Densities of states near the Fermi level across crystals that contain zinc

The numbers below are calculated, not measured: densities of states near the Fermi level for 15 crystals that contain zinc, obtained with SCAN in VASP 6.6.1. Before these calculations, the structures had been relaxed with a different method, r2SCAN. Only the mean atomic mass is not a result of the calculations, since it is just the formula weight divided by the number of atoms.

| crystal | structure | DOS within 0.2 eV of the Fermi level (states/eV per atom) | mean atomic mass (u) |
|---|---|---|---|
| Na6ZnSn2 | C2/m | 0.070 | 49 |
| ZnCu2O3 | P-3m1 | 0.698 | 40 |
| Zn2CuPd | P4/mmm | 0.306 | 75 |
| LaZnAuAs2 | P3m1 | 0.056 | 110 |
| ZnSn2O3 | P-3m1 | 0.130 | 58 |
| ZnPb2TeSe2 | I4/mmm | 0.092 | 128 |
| Zn3TlAs2P | P-6m2 | 0.436 | 83 |
| Zn3Pt3Sn2 | Pmm2 | 0.279 | 127 |
| Zn2CdCu | P4/mmm | 0.180 | 77 |
| Zn2CuAg | P4/mmm | 0.234 | 76 |
| Zn3TeSe2 | P-3m1 | 0.213 | 80 |
| Hf2ZnC | P6_3/mmc | 0.545 | 109 |
| ZnPtTeSe | P4/mmm | 0.297 | 117 |
| Zn3PbTe4 | Pm-3m | 0.245 | 114 |
| ZnPbTe2 | R-3m | 0.147 | 132 |

Of all the entries, LaZnAuAs2 has the lowest density of states near the Fermi level (0.056 states/eV per atom), while ZnCu2O3 has the highest (0.698 states/eV per atom). Sorting by density of states near the Fermi level doesn't put the mean atomic mass values in any recognisable order for this table.